**Distance to the site's neighbours, change in volume per atom and substitution energy across copper-doped crystals**

Below are distance to the site's neighbours, change in volume per atom and substitution energy of 11 copper-doped crystals. All values come from SevenNet-0 calculations in SevenNet.

| crystal | crystal structure | defect | mean distance to neighbours (Å) | change in volume (%) | substitution energy (eV) |
|---|---|---|---|---|---|
| Ni3S4 | Fd-3m | Cu-doped, cell of 28 atoms | 2.25 | 1.075 | 0.7 |
| Al4NiRu | R-3m | Cu-doped, cell of 24 atoms | 2.57 | −0.147 | 0.1 |
| PdPtSi2 | Pmc2_1 | Cu-doped, cell of 32 atoms | 2.66 | −0.614 | 1.2 |
| Pt5Rh | P4/mmm | Cu-doped, cell of 54 atoms | 2.76 | −0.358 | −0.1 |
| PdSe | NiAs type | Cu-doped, cell of 36 atoms | 2.67 | −0.468 | 0.4 |
| Ir3Mo | P6_3/mmc | Cu-doped, cell of 24 atoms | 2.75 | −0.475 | 0.8 |
| CaAg | Cmcm | Cu-doped, cell of 24 atoms | 3.07 | −1.086 | 0.5 |
| ZrHfO4 | P-4m2 | Cu-doped, cell of 24 atoms | 1.91 | −2.450 | 10.8 |
| Al2Au | antifluorite | Cu-doped, cell of 48 atoms | 2.52 | −0.793 | 0.8 |
| Zn3SeS2 | R3 | Cu-doped, cell of 24 atoms | 2.35 | −0.739 | 1.2 |
| Zn2Pt | antifluorite | Cu-doped, cell of 24 atoms | 2.54 | −0.914 | 1.3 |

Where the change in volume per atom is larger, the substitution energy is mostly lower. Cu-doped PdPtSi2 departs from this. Its change in volume per atom is larger than that of Cu-doped CaAg (−0.614 % against −1.086 %), yet its substitution energy is higher (1.2 eV against 0.5 eV). The tendency also fails for Cu-doped Ni3S4 and Cu-doped Pt5Rh. With change in volume per atom values of 1.075 % and −0.358 %, Cu-doped Ni3S4 has the larger change in volume per atom, yet its substitution energy, 0.7 eV, is higher than that of Cu-doped Pt5Rh, −0.1 eV. Cu-doped ZrHfO4 has the highest substitution energy in the table, 10.8 eV. The lowest substitution energy, −0.1 eV, belongs to Cu-doped Pt5Rh.

Only neutral defects are considered. Atoms are exchanged with the pure elements.